### Crystals of three elements: density of states near the Fermi level, net spin moment per atom and degree of spin polarisation near the Fermi level

r2SCAN calculations in the unnamed plane-wave code supplied the density of states near the Fermi level, net spin moment per atom and degree of spin polarisation near the Fermi level of the 7 crystals of three elements in the following table.

```
crystal,structure,DOS within 0.2 eV of the Fermi level (states/eV per atom),net moment per atom (μB),degree of spin polarisation (%)
LiErTa,P6_3/mmc,1.634,1.055,30
TaRu2Ge,P4/mmm,0.561,0.187,35
Mn5Al4Ga,P4/mmm,0.545,1.607,38
CaIr2O6,P-31m,0.522,0.443,82
Fe3Cu3Sb2,P-4m2,0.434,1.067,32
CoMoSi4,Cmmm,0.396,0.328,11
Co2ReSi,Heusler,0.392,1.188,47
```

Whether the net spin moment per atom is high or low tells little about the density of states near the Fermi level of these crystals.